Using CP2K 2026.2 at the PBE level, I obtained the formation energy and lattice parameter a of 13 crystals of space group Imm2 that contain carbon, as listed below.

| crystal | formation energy (eV/atom) | a (Å) |
|---|---|---|
| Ge9C | 0.221 | 3.9250 |
| Hf2TiTaNbC5 | -0.908 | 3.1898 |
| ZrHfNb3CN4 | -1.228 | 3.1868 |
| Si2Ge2PbC | 0.431 | 3.1555 |
| Si4GeSnC4 | 0.141 | 3.1227 |
| NbSi2Ge2C | 0.267 | 3.1202 |
| VSi4SnC4 | 0.310 | 3.0907 |
| ZrSi4SnC4 | 0.108 | 3.0745 |
| Cd2WC2 | 1.016 | 3.0656 |
| Ta3CN2 | -0.982 | 2.9784 |
| TaWC2 | -0.255 | 2.9629 |
| TaMoC2 | -0.236 | 2.9629 |
| Cd2ReC2 | 1.054 | 2.9360 |

Among these crystals, the lattice parameter a of Ge9C is largest, at 3.9250 Å, while that of Cd2ReC2 is smallest, at 2.9360 Å. The formation energy and the lattice parameter a do not appear to be related in any clear way here. The 4 crystals that contain germanium have a mean lattice parameter a of 3.3308 Å. For the others the mean is 3.0497 Å.